For 8 crystals that contain oxygen, the table gives the band gaps as calculated with r2SCAN in GPAW 26.7.0. The calculations do not produce the mean atomic mass, which follows from the chemical formula.

```
crystal             band gap (eV)  mean atomic mass (u)
ZrHfNb2O8 (C222)              0.0                    49
TiIrW2O8 (Cmm2)               0.0                    61
TiNbPb2O6 (R3m)               0.0                    65
SrLaCuO4 (I4mm)               0.0                    51
MgZn3O4 (Pc)                  1.9                    36
TaNb3Al4O16 (Immm)            2.0                    34
LuGe3H3O6 (R3m)               2.4                    38
Ge2SnO6 (C222)                3.3                    40
```

The data show a broad trend in which the mean atomic mass is lower where the band gap is larger. Ge2SnO6 departs from this trend: its band gap is larger than that of MgZn3O4 (3.3 eV against 1.9 eV), yet its mean atomic mass is higher (40 u against 36 u).